## Calculated density of states near the Fermi level and maximum atomic spin moment for films with (111) faces

Calculations with PBEsol in Quantum ESPRESSO 7.5 were carried out for 7 films with (111) faces, and the resulting density of states near the Fermi level and maximum atomic spin moment are collected in the table. Prior to these calculations, the geometries were relaxed using another method, PBE.

\begin{tabular}{lrrrr}
\hline
crystal & crystal structure & film & DOS within 0.2 eV of the Fermi level (states/eV per atom) & max. spin moment of an atom (μB) \\
\hline
Ni2Cu3Pt(111) & – & 13 Å, Pt at the surface & 0.992 & 0.74 \\
Ni(111) & – & 12 Å, Ni at the surface & 1.818 & 0.74 \\
Ni2Pd(111) & – & 12 Å, Pd at the surface & 1.516 & 0.79 \\
Co(111) & fcc & 18.3 Å & 1.076 & 1.82 \\
Fe3Pt(111) & – & 9 Å, Fe at the surface & 1.207 & 2.90 \\
FeNi3(111) & – & 10 Å, Ni at the surface & 0.842 & 2.99 \\
Fe5Ni9Pt6(111) & – & 10 Å, Pt at the surface & 0.764 & 3.01 \\
\hline
\end{tabular}

Averaged over the 3 crystals that contain iron, the maximum atomic spin moment comes to 2.97 μB, while the other crystals give a mean of 1.02 μB. Where a crystal has a higher density of states near the Fermi level than another, its maximum atomic spin moment is in most cases smaller. A counterexample is given by Fe3Pt(111) and Ni2Cu3Pt(111). Although Fe3Pt(111) has the higher density of states near the Fermi level (1.207 states/eV per atom against 0.992 states/eV per atom), a larger maximum atomic spin moment is obtained for it (2.90 μB against 0.74 μB).